# Results for films that contain hafnium: surface energy and mean nearest-neighbour distance

I calculated the surface energy and mean nearest-neighbour distance of 7 films that contain hafnium with PET-OMAD-S, using UPET, and the values are collected below.

```
crystal        crystal structure    film  surface energy (J/m²)  mean nearest-neighbour distance (Å)
HfNbC2(10-10)               R-3m   4.6 Å                   3.95                               2.0823
HfVWC3(11-20)               P3m1   6.3 Å                   3.10                               2.0281
HfWN2(11-20)               P-6m2   8.8 Å                   2.40                               2.1075
Hf2Cu(001)                I4/mmm   5.5 Å                   2.36                               2.7452
HfC(001)               rock salt  16.3 Å                   1.91                               2.2664
HfTa2C3(010)                Immm   4.5 Å                   1.84                               2.1339
HfFeSe(110)         half-Heusler   4.1 Å                   1.37                               2.3342
```

As a tendency, the crystals whose mean nearest-neighbour distance is larger have a lower surface energy. This does not hold for Hf2Cu(001) and HfTa2C3(010). With 2.7452 Å against 2.1339 Å, Hf2Cu(001) has the larger mean nearest-neighbour distance, yet its surface energy is higher: 2.36 J/m² against 1.84 J/m².

Of all entries, Hf2Cu(001) shows the largest mean nearest-neighbour distance, at 2.7452 Å, while the smallest mean nearest-neighbour distance belongs to HfVWC3(11-20), at 2.0281 Å. For HfNbC2(10-10) the mean nearest-neighbour distance is 2.0823 Å and the surface energy 3.95 J/m². For HfWN2(11-20) the mean nearest-neighbour distance is similar at 2.1075 Å, but the surface energy is clearly different at 2.40 J/m².